# Effective electron mass, effective hole mass and minimum direct gap in crystals of two elements

Listed below are 6 crystals of two elements with their effective electron mass, effective hole mass and minimum direct gap, as computed with WC in Elk 10.4.9. These calculations used structures relaxed in advance with PBE.

| crystal | structure | electron mass (mₑ) | hole mass (mₑ) | minimum direct gap (eV) |
|---|---|---|---|---|
| GaP | wurtzite | 0.172 | 0.2 | 1.2 |
| SiGe | zinc blende | 0.266 | 0.1 | 1.2 |
| AlP | wurtzite | 0.321 | 0.4 | 2.3 |
| BP | wurtzite | 0.345 | 0.4 | 2.7 |
| AlP | zinc blende | 0.324 | 0.3 | 3.0 |
| BN | wurtzite | 0.413 | 0.7 | 8.2 |

A larger effective electron mass tends to accompany a larger effective hole mass, though not in every case. SiGe and GaP are one exception. SiGe has the larger effective electron mass of the two, 0.266 mₑ compared with 0.172 mₑ, while its effective hole mass, 0.1 mₑ, is smaller than that of GaP, 0.2 mₑ.